This table gives the formation energy and band gap of 9 crystals of space group Aem2 as calculated with PBE in SIESTA. The mean atomic mass is given for reference and is obtained from the formula alone.

| crystal | mean atomic mass (u) | formation energy (eV/atom) | band gap (eV) |
|---|---|---|---|
| Ti2Si3Ge | 42.1 | -0.3241 | 0.00 |
| W2Si3Ge | 87.4 | -0.1922 | 0.00 |
| Mo2Si3Ge | 58.1 | -0.3661 | 0.00 |
| InAgS2 | 71.7 | -0.4247 | 0.00 |
| LiGaTeS | 59.1 | -0.7825 | 0.78 |
| GaInP2 | 61.6 | -0.3147 | 0.86 |
| ZnIn2Se4 | 87.3 | -0.6064 | 0.90 |
| AlGaIn2N4 | 47.8 | -0.4975 | 0.93 |
| ZnAl2Se4 | 62.2 | -0.8318 | 1.96 |

- Crystals with a larger band gap tend to have a lower formation energy.
- GaInP2 and InAgS2 go against this tendency: GaInP2 has the larger band gap (0.86 eV against 0.00 eV), yet its formation energy is higher, -0.3147 eV/atom against -0.4247 eV/atom.
- Averaged over the 3 crystals that contain germanium, the band gap is 0.00 eV, and over the remaining ones it is 0.91 eV.